For 15 point defects in crystals that contain oxygen, the table shows the gap between filled and empty levels and maximum atomic spin moment. These were obtained from r2SCAN+D3(BJ) calculations in the unnamed plane-wave code. The geometry of each crystal was relaxed beforehand, using r2SCAN.

| crystal | crystal structure | defect | gap between filled and empty levels (eV) | max. spin moment of an atom (μB) |
|---|---|---|---|---|
| Cs3NbO8 | I-42m | Cs vacancy (8-fold site), cell of 47 atoms | 0.000 | 0.07 |
| ThGeO4 | I4_1/amd | La-doped, cell of 36 atoms | 0.000 | 0.08 |
| MgCdSn2O6 | R3 | Al-doped, cell of 40 atoms | 0.000 | 0.11 |
| LaNbO4 | I4_1/a | 12.5% Hf | 0.000 | 0.12 |
| MgSc2GeO6 | P2_1/c | F-doped, cell of 40 atoms | 0.898 | 0.13 |
| CaSb2O6 | P-31m | Ge-doped, cell of 72 atoms | 0.000 | 0.13 |
| YScAlInO6 | R3 | Zn-doped, cell of 40 atoms | 0.000 | 0.14 |
| Li2GeO3 | Cmc2_1 | Cl-doped, cell of 36 atoms | 0.606 | 0.15 |
| YGaO3 | Pnma | Zn-doped, cell of 40 atoms | 0.034 | 0.18 |
| BeTeO4 | I-4 | Te vacancy, cell of 29 atoms | 1.738 | 0.31 |
| ZnSiO3 | Imm2 | N-doped, cell of 50 atoms | 1.573 | 0.55 |
| Ta2O5 | Cmmm | N-doped, cell of 28 atoms | 1.690 | 0.59 |
| HfTi2VO8 | Pm | Ti vacancy (site 1 of 2), cell of 23 atoms | 0.560 | 0.64 |
| Nb2Cu3O8 | P-1 | Ti-doped, cell of 26 atoms | 0.249 | 0.67 |
| ZrHfSi2O8 | Cm | 25% V | 1.168 | 0.71 |

Among the crystals, 3 contain niobium. Their mean gap between filled and empty levels is 0.083 eV, against 0.689 eV for the rest. Most crystals with a larger maximum atomic spin moment also have a larger gap between filled and empty levels. The rule is not strict. Compare Ti-doped Nb2Cu3O8 with the Te vacancy in BeTeO4. The maximum atomic spin moment is larger for Ti-doped Nb2Cu3O8 (0.67 μB) than for the Te vacancy in BeTeO4 (0.31 μB). Still, the gap between filled and empty levels of Ti-doped Nb2Cu3O8 is smaller, at 0.249 eV against 1.738 eV. The tendency also fails for Zn-doped YGaO3 and F-doped MgSc2GeO6. Of the two, Zn-doped YGaO3 has the larger maximum atomic spin moment, 0.18 μB against 0.13 μB. Even so, its gap between filled and empty levels of 0.034 eV is smaller than the value of 0.898 eV for F-doped MgSc2GeO6.